Films with (110) faces that contain mercury: mean nearest-neighbour distance, work function and surface energy

Using VASP 6.6.1 with PBE, the mean nearest-neighbour distance, work function and surface energy were calculated for 6 films with (110) faces that contain mercury. The table shows the results.

```
crystal,crystal structure,film,mean nearest-neighbour distance (Å),work function (eV),surface energy (J/m²)
KHg2(110),Imma,6.7 Å,3.313,2.8,0.2
LaHg(110),CsCl type,11.1 Å,3.307,3.0,0.7
LaMgHg2(110),Heusler,7.9 Å,3.153,3.5,0.7
MgHg2(110),I4/mmm,13.8 Å,2.977,4.0,0.3
Ni2HgSi(110),P4/mmm,16.1 Å,2.456,4.6,0.9
ZnHgO2(110),Cmmm,12.2 Å,2.033,5.7,0.2
```

Without exception, the ranking by mean nearest-neighbour distance runs opposite to the ranking by work function. For the mean nearest-neighbour distance, the extremes are KHg2(110) at 3.313 Å and ZnHgO2(110) at 2.033 Å.